# The energy above the bulk, ionisation energy, electron affinity and minimum direct gap of sheets that contain selenium

Calculations with rev-vdW-DF2 in VASP have given us the energy above the bulk, ionisation energy, electron affinity and minimum direct gap of 14 sheets that contain selenium, which are set out in the table below.

| crystal | form | energy above the bulk (J/m²) | ionisation energy (eV) | electron affinity (eV) | minimum direct gap (eV) |
|---|---|---|---|---|---|
| AlSe | 5 layers | 0.3 | 5.1 | 3.8 | 2.197 |
| WSe2 | 2 layers | 0.4 | 5.2 | 3.9 | 1.559 |
| Ga2Se5 | single layer | 0.3 | 5.5 | 4.2 | 1.536 |
| PtSe2 | single layer | 0.4 | 5.9 | 4.6 | 1.494 |
| W2SeS3 | 4 layers | 0.4 | 5.0 | 4.0 | 1.470 |
| MoSe2 | 5 layers | 0.4 | 5.2 | 4.3 | 1.434 |
| WMoSe4 | 2 layers | 0.4 | 5.3 | 4.1 | 1.343 |
| ZrSeS | 2 layers | 0.3 | 6.0 | 5.4 | 1.177 |
| BiSbSe3 | single layer | 0.3 | 5.8 | 5.2 | 1.091 |
| ZrSe2 | 3 layers | 0.4 | 5.7 | 5.4 | 1.028 |
| SnAsSe3 | single layer | 0.2 | 5.5 | 4.8 | 0.738 |
| PtSeS | 4 layers | 0.5 | 5.7 | 5.5 | 0.736 |
| HfSn2Se5S | 2 layers | 0.3 | 6.1 | 5.8 | 0.712 |
| GeSnSe4 | single layer | 0.3 | 5.9 | 5.7 | 0.337 |

- There is a general tendency for the minimum direct gap to be smaller where the electron affinity is larger, even if not every crystal follows it.
- This tendency does not hold everywhere. PtSe2 has a larger electron affinity than WMoSe4 (4.6 eV against 4.1 eV), yet its minimum direct gap of 1.494 eV is larger than the 1.343 eV of WMoSe4.
- Taking the mean minimum direct gap separately, we obtain 0.596 eV for the 3 crystals that contain tin and 1.370 eV for all others.
- Of all the entries, AlSe shows the largest minimum direct gap, namely 2.197 eV, and GeSnSe4 the smallest, namely 0.337 eV.